### Computed values for crystals that contain lithium: band gap and formation energy

This table gives 16 crystals that contain lithium and their band gap and formation energy. All values come from r2SCAN calculations run in VASP.

```
crystal,structure,band gap (eV),formation energy (eV/atom)
Li3MgGa4,P-4m2,0.0,-0.229
LiGa2Ag,Heusler,0.0,-0.131
Li2AgSb,Heusler,0.0,-0.461
Rb2Li2SeS,Pmm2,3.1,-1.400
Li2O,antifluorite,5.7,-2.044
K3Li3Bi2,P-6m2,0.6,-0.405
LiAg3O2,Pn-3m,0.0,-0.310
Li3InO2,Cmme,0.0,-1.360
Li6AlCu,P-6m2,0.0,-0.003
Sr4Ca2Li3Pt3,P1,0.0,-0.533
LiZnSb,P4/nmm,0.0,-0.399
Li2TiF6,P4_2/mnm,5.1,-3.535
LiO,rock salt,0.0,-1.012
Li2In2Ag,R3m,0.0,-0.298
LiInC12,P6/mmm,0.0,-0.025
NaLi7Se4,P-43m,3.5,-1.408
```

Most crystals with a larger band gap show a lower formation energy. K3Li3Bi2 and Li3InO2 are an exception. K3Li3Bi2 has the larger band gap (0.6 eV against 0.0 eV). Yet its formation energy is higher, at -0.405 eV/atom against -1.360 eV/atom. Li6AlCu has the highest formation energy in the table (-0.003 eV/atom). The lowest belongs to Li2TiF6 (-3.535 eV/atom).